**Calculated minimum optical phonon frequency, band gap, mean nearest-neighbour distance and maximum zone-centre phonon frequency without LO shift of crystals of space group C2**

We ran PBEsol calculations in the unnamed code for 8 crystals of space group C2 and report their minimum optical phonon frequency, band gap, mean nearest-neighbour distance and maximum zone-centre phonon frequency without LO shift in the following table.

```
crystal,min. optical phonon at Γ (cm⁻¹),band gap (eV),mean nearest-neighbour distance (Å),"max. phonon at Γ, no LO shift (cm⁻¹)"
Si2GeO6,119,4.7,1.638,1090.96
NiCu4Sn,93,0.0,2.552,254.73
Al3Ga2Sb5,68,0.8,2.653,309.71
SiSn3O8,66,1.3,1.899,855.84
Cu4AgSn,61,0.0,2.601,218.66
HfSi5Ge6,46,0.3,2.418,387.06
ZrSi5Ge6,39,0.3,2.418,386.70
Cs2Ag2SiGeO6,30,1.5,1.958,990.90
```

The maximum zone-centre phonon frequency without LO shift and the band gap broadly follow each other in this table: where one is higher, the other is mostly larger. Against the tendency, the band gap of HfSi5Ge6 is smaller than that of Al3Ga2Sb5 (0.3 eV against 0.8 eV), even though HfSi5Ge6 has the higher maximum zone-centre phonon frequency without LO shift (387.06 cm⁻¹ against 309.71 cm⁻¹). For the 3 entries that contain oxygen, the band gap averages 2.5 eV. The remaining entries average 0.3 eV.

Band gaps calculated with PBEsol are usually smaller than measured ones.